**Calculated minimum direct gap and mean nearest-neighbour distance for crystals of space group Cm**

Using VASP with PBE+D3(BJ), the minimum direct gap and mean nearest-neighbour distance were calculated for 11 crystals of space group Cm. The table shows the results. Not all of these crystals are necessarily possible to make, and some exist only on paper. Calculations like these cannot settle that question.

```
crystal        minimum direct gap (eV)  mean nearest-neighbour distance (Å)
Bi5SbTe5Se4                       0.18                               2.9589
GaIn5Te3Se3                       0.23                               2.6538
Sb6Te6Se2S                        0.31                               2.9120
InBi2SbTe3Se3                     0.36                               2.8609
Hf2Se3S                           0.42                               2.5989
ScB2N3                            0.50                               1.5782
HfSn2Se5S                         0.55                               2.6456
Ga5InTe6                          0.70                               2.5894
CdSnO2                            0.87                               2.1450
Mo4Te3S5                          0.92                               2.4735
W4Se7S                            1.20                               2.5032
```

Bi5SbTe5Se4 has the largest mean nearest-neighbour distance in the table, 2.9589 Å, and ScB2N3 the smallest, 1.5782 Å. On the whole, the minimum direct gap is smaller where the mean nearest-neighbour distance is larger. The tendency does not hold for W4Se7S and ScB2N3: W4Se7S has the larger mean nearest-neighbour distance, 2.5032 Å against 1.5782 Å, but a larger minimum direct gap, 1.20 eV against 0.50 eV.